## Computed values for films with (11-20) faces: mean nearest-neighbour distance and surface energy

The mean nearest-neighbour distance and surface energy of 7 films with (11-20) faces are shown below. They were computed with MACE at the MACE-MPA-0 level.

\begin{tabular}{lrrrr}
\hline
crystal & crystal structure & film & mean nearest-neighbour distance (Å) & surface energy (J/m²) \\
\hline
TiCrCN(11-20) & R3m & 8.9 Å & 1.94 & 2.3 \\
Na2TaNbO6(11-20) & R-3 & 5.5 Å & 1.97 & 0.7 \\
In5P3N2(11-20) & R3m & 7.8 Å & 2.29 & 0.4 \\
AlInP2(11-20) & R3m & 8.1 Å & 2.40 & 0.6 \\
Al3Cu4(11-20) & R-3m & 6.7 Å & 2.53 & 1.1 \\
AlCu2Ag2(11-20) & R3m & 8.4 Å & 2.56 & 0.9 \\
Ti(11-20) & P6/mmm & 6.8 Å & 2.64 & 1.9 \\
\hline
\end{tabular}

The surface energy does not follow the mean nearest-neighbour distance in any clear way here. Among these crystals, the mean nearest-neighbour distance is largest for Ti(11-20) and smallest for TiCrCN(11-20). The values are 2.64 Å and 1.94 Å.